# Crystals that contain tungsten: Fermi velocities

Here are 14 crystals that contain tungsten together with their Fermi velocities. These values are calculated, not measured: the method is PBEsol, and the program is GPAW. Before these calculations, the crystal structures had been relaxed with PBE. Note the difference in kind here: the mean atomic mass comes from the formula alone, not from the calculations.

| crystal | structure | mean Fermi velocity (×10⁵ m/s) | mean atomic mass (u) |
|---|---|---|---|
| TiWC2 | P-6m2 | 5.949 | 64 |
| TiWC2 | R-3m | 5.820 | 64 |
| WSnC2 | P3m1 | 5.177 | 82 |
| HfWC2 | P-6m2 | 7.021 | 97 |
| TaWC2 | R-3m | 7.215 | 97 |
| WN | I4/mmm | 3.657 | 99 |
| Ni2W | I4/mmm | 1.752 | 100 |
| AlWMo | Imm2 | 4.791 | 102 |
| VWSb2 | P-6m2 | 2.513 | 120 |
| NbWSb2 | P-6m2 | 3.316 | 130 |
| TaWSb2 | P-6m2 | 3.510 | 152 |
| TaWMo | P3m1 | 5.496 | 154 |
| NiIrW2 | Pmm2 | 4.181 | 155 |
| W3Mo | P2/m | 7.222 | 162 |

If we sort the crystals by Fermi velocity, the mean atomic mass values come out in no recognisable order. A simple case is VWSb2 2.513 ×10⁵ m/s, NbWSb2 3.316 ×10⁵ m/s, TaWSb2 3.510 ×10⁵ m/s. Moving down the group, the Fermi velocity increases at every step.